## Crystals that contain copper: density and formation energy

Below are 17 crystals that contain copper. Their density and formation energy were calculated with r2SCAN. The program was VASP. Note the difference between the columns. The mean atomic mass follows from the formula, not from the calculations. These calculations do not settle whether each crystal can be made. Several may exist only on paper.

| crystal | structure | mean atomic mass (u) | density (g/cm³) | formation energy (eV/atom) |
|---|---|---|---|---|
| ScTlCu2O4 | P-3m1 | 55 | 6.5 | −1.63 |
| VCuI2F | P2/m | 77 | 5.3 | −1.07 |
| CsCuMoS4 | F-43m | 60 | 2.7 | −0.71 |
| GaCuSeS | P-4 | 61 | 5.0 | −0.64 |
| Cu2O | Pn-3m | 48 | 6.2 | −0.51 |
| NbCuSe3 | C2/m | 79 | 5.6 | −0.50 |
| VCu3Se4 | I-42m | 70 | 5.6 | −0.44 |
| CdCu2SnTeSe3 | Amm2 | 90 | 5.8 | −0.39 |
| Cu3Se2 | P4mm | 70 | 6.9 | −0.14 |
| Al2Cu5Ag | R-3m | 60 | 7.7 | −0.12 |
| CuAuSn2 | P3m1 | 124 | 10.0 | −0.08 |
| Cu4SiSn3P8 | C2 | 55 | 4.6 | −0.07 |
| CuAuSn | I4/mmm | 126 | 11.6 | −0.07 |
| AlCu12Sn3 | P-6m2 | 72 | 8.8 | −0.01 |
| CuSn | NiAs type | 91 | 8.1 | 0.01 |
| CuAg5Sn2 | Pm | 105 | 9.7 | 0.05 |
| CuSn2Pb2 | Ccc2 | 143 | 9.2 | 0.12 |

As a rule, a higher formation energy goes with a higher density in this table. Compare Cu4SiSn3P8 with ScTlCu2O4. Cu4SiSn3P8 has a formation energy of −0.07 eV/atom, ScTlCu2O4 one of −1.63 eV/atom. Still, Cu4SiSn3P8 has a lower density, with 4.6 g/cm³ against 6.5 g/cm³. Group the crystals by whether they contain tin. There are 8 that do, with a mean density of 8.5 g/cm³. The others have a mean density of 5.7 g/cm³. No crystal in the table has a density above that of CuAuSn, which is 11.6 g/cm³. No crystal has one below that of CsCuMoS4, which is 2.7 g/cm³.